Calculated minimum direct gap and effective electron mass for crystals of space group P-1 that contain oxygen

We calculate the minimum direct gap and effective electron mass of 13 crystals of space group P-1 that contain oxygen with PBE in Quantum ESPRESSO and collect the values in the table below. The mean atomic mass does not come from the calculations. It follows from the formula.

| crystal | minimum direct gap (eV) | mean atomic mass (u) | electron mass (mₑ) |
|---|---|---|---|
| LiZnP2HO7 | 4.628 | 20.6 | 0.526 |
| Li3AlMo2As2O14 | 2.821 | 27.9 | 2.473 |
| ZnAgP2HO7 | 2.736 | 29.0 | 0.482 |
| Li3GaMo2As2O14 | 2.856 | 29.8 | 2.570 |
| Li3InMo2As2O14 | 2.908 | 31.9 | 3.259 |
| Cs2Li2SiO4 | 3.945 | 41.3 | 0.469 |
| Ag2CO3 | 1.261 | 46.0 | 0.791 |
| Nb4AgBiO12 | 2.371 | 48.9 | 3.603 |
| Hg2B2O5 | 2.784 | 55.9 | 0.943 |
| Pb2B2O5 | 2.912 | 57.3 | 0.676 |
| Rb4SnO4 | 2.264 | 58.3 | 0.403 |
| Ta4AgBiO12 | 2.612 | 68.5 | 3.920 |
| Bi3AsO7 | 2.203 | 74.0 | 0.955 |

Ta4AgBiO12 has the largest effective electron mass in the table, 3.920 mₑ, and Rb4SnO4 the smallest, 0.403 mₑ. The table reveals no clear link between the effective electron mass and the minimum direct gap. The series Li3AlMo2As2O14 2.473 mₑ, Li3GaMo2As2O14 2.570 mₑ, Li3InMo2As2O14 3.259 mₑ replaces one element by the next heavier member of its group, and the effective electron mass increases each time. The 3 crystals that contain bismuth have a mean effective electron mass of 2.826 mₑ, the others one of 1.259 mₑ.